**The calculated densities of states near the Fermi level of a set of crystals of space group P4/mmm that contain oxygen**

Using TPSS in VASP, we calculated the densities of states near the Fermi level of 6 crystals of space group P4/mmm that contain oxygen, and the results are collected in the table below. The crystal structures had already been relaxed with r2SCAN before these calculations were made. The mean atomic mass needs no calculation of this kind, as it follows from the formula alone.

```
crystal    mean atomic mass (u)  DOS within 0.2 eV of the Fermi level (states/eV per atom)
Ba2TaFeO6                 60.74                                                      0.230
Sr2TaFeO6                 50.80                                                      0.248
HfVO4                     48.90                                                      0.270
Sr2NbSnO6                 48.29                                                      0.397
SrHfTi2O6                 45.78                                                      0.451
Ca2TaFeO6                 41.29                                                      0.278
```

Of all the crystals here, SrHfTi2O6 has the highest density of states near the Fermi level, at 0.451 states/eV per atom, and Ba2TaFeO6 the lowest density of states near the Fermi level, at 0.230 states/eV per atom. As a loose trend, the mean atomic mass is lower in those crystals whose density of states near the Fermi level is higher. The comparison of Sr2NbSnO6 with Ca2TaFeO6 goes against the trend. With 0.397 states/eV per atom to 0.278 states/eV per atom, Sr2NbSnO6 has the higher density of states near the Fermi level, but with 48.29 u to 41.29 u, its mean atomic mass is the higher of the two. Where only one element changes, going down a group of the periodic table, the density of states near the Fermi level drops each time (Ca2TaFeO6 0.278 states/eV per atom, Sr2TaFeO6 0.248 states/eV per atom, Ba2TaFeO6 0.230 states/eV per atom). If the table is split in two, the 3 crystals that contain tantalum average 0.252 states/eV per atom in density of states near the Fermi level, while the remaining ones average 0.373 states/eV per atom.